The table lists the density, maximum zone-centre phonon frequency without LO shift and lattice parameter a of 8 crystals of space group P-43m that contain arsenic, calculated with GFN1-xTB in tblite 0.8.0.

\begin{tabular}{lrrr}
\hline
crystal & density (g/cm³) & max. phonon at Γ, no LO shift (cm⁻¹) & a (Å) \\
\hline
In4AsN3 & 6.155 & 413 & 5.38 \\
InB3As4 & 5.654 & 577 & 5.08 \\
In4SbAs3 & 5.625 & 219 & 6.20 \\
In4As3P & 5.367 & 320 & 6.05 \\
Ga3InAs4 & 5.327 & 229 & 5.79 \\
Ga4SbAs3 & 5.124 & 215 & 5.87 \\
Ga4As3P & 4.703 & 289 & 5.74 \\
Al4As3P & 3.503 & 386 & 5.57 \\
\hline
\end{tabular}

As a rule, though with exceptions, the crystals with a larger lattice parameter a have a lower maximum zone-centre phonon frequency without LO shift. The tendency does not hold for In4As3P and Ga3InAs4. The lattice parameter a of In4As3P is larger, 6.05 Å against 5.79 Å, but its maximum zone-centre phonon frequency without LO shift, 320 cm⁻¹, is higher than that of Ga3InAs4, 229 cm⁻¹.